**Distance to the site's neighbours, maximum gap near the Fermi level and maximum atomic spin moment of palladium-doped crystals**

Below are distance to the site's neighbours, maximum gap near the Fermi level and maximum atomic spin moment of 9 palladium-doped crystals. They come from r2SCAN+rVV10 calculations run in the unnamed code.

```
crystal	crystal structure	defect	mean distance to neighbours (Å)	max. gap near the Fermi level (eV)	max. spin moment of an atom (μB)
InSe	R3m	Pd-doped, cell of 28 atoms	2.5059	0.275	0.37
Sb2S3	Pnma	Pd-doped, cell of 40 atoms	2.4249	0.645	0.34
CdS	zinc blende	Pd-doped, cell of 32 atoms	2.4112	0.585	0.91
CaF2	fluorite	Pd-doped, cell of 24 atoms	2.3378	3.365	1.55
LiNbO3	R3c	Pd-doped, cell of 70 atoms	2.3037	1.035	0.76
ZnO	zinc blende	Pd-doped, cell of 32 atoms	2.1467	0.811	1.14
LaAlO3	R-3c	Pd-doped, cell of 40 atoms	2.0440	1.824	0.65
AlCuO2	P6_3/mmc	Pd-doped, cell of 32 atoms	1.9901	1.224	0.35
Ta2O5	Cmmm	Pd-doped, cell of 28 atoms	1.9579	1.141	0.28
```

Pd-doped InSe has the largest distance to the site's neighbours in the table, at 2.5059 Å. Pd-doped Ta2O5 has the smallest, at 1.9579 Å. On the whole, the distance to the site's neighbours drops as the maximum gap near the Fermi level rises. One exception involves Pd-doped CaF2 and Pd-doped Ta2O5. Of the two, Pd-doped CaF2 has the larger maximum gap near the Fermi level, 3.365 eV to 1.141 eV. Its distance to the site's neighbours, at 2.3378 Å, is larger than the 1.9579 Å of Pd-doped Ta2O5. For the 5 crystals that contain oxygen, the mean distance to the site's neighbours is 2.0885 Å. For the rest it is 2.4200 Å.